**Films with (11-20) faces that contain arsenic compared by electron affinity and band gap**

The table below lists the electron affinity and band gap of 16 films with (11-20) faces that contain arsenic, all calculated with PBEsol in VASP.

\begin{tabular}{lrrrr}
\hline
crystal & crystal structure & film & electron affinity (eV) & band gap (eV) \\
\hline
GaIn2As2P(11-20) & P3m1 & 8.3 Å & 3.95 & 1.1 \\
In5As3N2(11-20) & R3m & 7.9 Å & 4.51 & 0.4 \\
Ga2In2SbAs3(11-20) & R3m & 4.2 Å & 3.74 & 1.4 \\
Ga4AsPN2(11-20) & – & 7 Å, P at the surface & 4.48 & 0.6 \\
Cd2AsBr(11-20) & P3m1 & 8.3 Å & 4.54 & 0.4 \\
Mg2AsI(11-20) & R3m & 4.4 Å & 3.38 & 1.9 \\
AlAs(11-20) & wurtzite & 10.0 Å & 3.98 & 1.5 \\
InBAsN(11-20) & R3m & 3.5 Å & 3.50 & 1.7 \\
GaIn4Sb3As2(11-20) & R3m & 4.4 Å & 3.76 & 1.2 \\
GaIn4As2P3(11-20) & R3m & 8.3 Å & 3.96 & 1.2 \\
AlInAs2(11-20) & P3m1 & 12.4 Å & 4.04 & 1.1 \\
LaZnAgAs2(11-20) & P3m1 & 8.6 Å & 3.24 & 0.7 \\
Cd2AsCl(11-20) & P3m1 & 6.6 Å & 4.33 & 1.0 \\
GaAlAs2(11-20) & R3m & 14.0 Å & 4.42 & 0.7 \\
GaIn2Sb2As(11-20) & P3m1 & 8.8 Å & 3.97 & 0.7 \\
AlGa2AsP2(11-20) & P3m1 & 3.9 Å & 3.81 & 1.8 \\
\hline
\end{tabular}

By and large, the larger the electron affinity, the smaller the band gap. AlAs(11-20) and LaZnAgAs2(11-20) go against this tendency. AlAs(11-20) has the larger electron affinity (3.98 eV against 3.24 eV), yet its band gap is larger than that of LaZnAgAs2(11-20): 1.5 eV compared with 0.7 eV. Although AlAs(11-20) and GaIn2Sb2As(11-20) share nearly the same electron affinity (3.98 eV and 3.97 eV), they differ clearly in band gap, with 1.5 eV and 0.7 eV.